Net spin moment per atom and mean nearest-neighbour distance for a set of crystals of space group F-43m that contain oxygen

We calculated net spin moment per atom and mean nearest-neighbour distance for 16 crystals of space group F-43m that contain oxygen. The method was PBEsol, and the program was VASP 6.6.1.

| crystal | net moment per atom (μB) | mean nearest-neighbour distance (Å) |
|---|---|---|
| NaLaTaRuO6 | 0.059 | 2.1245 |
| SrCaZrVO6 | 0.099 | 2.0939 |
| AlGaOs4O8 | 0.186 | 1.9286 |
| TaFeSnPbO6 | 0.493 | 2.1490 |
| BaSrPrSbO6 | 0.200 | 2.2301 |
| BaCoWSnO6 | 0.300 | 2.1211 |
| SrNiWPbO6 | 0.200 | 2.1038 |
| KLaFeBiO6 | 0.291 | 2.0913 |
| BaSrVSbO6 | 0.200 | 2.1633 |
| MgAl4CuO8 | 0.071 | 1.9204 |
| ZnCo5O8 | 0.214 | 1.9022 |
| Co5O8 | 0.383 | 1.8559 |
| KEuHfMoO6 | 0.683 | 2.1355 |
| KLaZrRuO6 | 0.200 | 2.1364 |
| BaNiWSnO6 | 0.200 | 2.1171 |
| Co5CuO8 | 0.271 | 1.8916 |

The mean nearest-neighbour distance ranges from 1.8559 Å for Co5O8 to 2.2301 Å for BaSrPrSbO6. Knowing the mean nearest-neighbour distance of a crystal here says little about its net spin moment per atom. With a mean nearest-neighbour distance of 2.1211 Å, BaCoWSnO6 nearly matches KEuHfMoO6 at 2.1355 Å. The net spin moment per atom is 0.300 μB for BaCoWSnO6 but 0.683 μB for KEuHfMoO6.